Table of density of states near the Fermi level and work function for films that contain lanthanum

For 8 films that contain lanthanum, the table gives the density of states near the Fermi level and work function calculated with LDA in VASP 6.6.1. Relaxation of the structures had been done with PBEsol in advance.

| crystal | crystal structure | film | DOS within 0.2 eV of the Fermi level (states/eV per atom) | work function (eV) |
|---|---|---|---|---|
| LaPbSe2(110) | – | 8 Å, Pb at the surface | 0.59 | 3.9 |
| LaSi2(100) | I4_1/amd | 10.7 Å | 0.53 | 3.7 |
| LaCeMg4Zn4(100) | – | 9 Å, Ce at the surface | 1.81 | 3.6 |
| LaCeMg2(110) | Heusler | 5.4 Å | 3.46 | 3.6 |
| LaMg2Zn2(100) | – | 9 Å, La at the surface | 0.84 | 3.5 |
| LaMg2Ni(001) | Cmcm | 16.5 Å | 0.57 | 3.4 |
| La2CdHg(110) | – | 11 Å, Hg at the surface | 1.14 | 3.2 |
| LaSe(110) | – | 8 Å, La at the surface | 0.66 | 2.8 |

Density of states near the Fermi level shows no clear dependence on work function here. Work function ranges from 2.8 eV for LaSe(110) to 3.9 eV for LaPbSe2(110).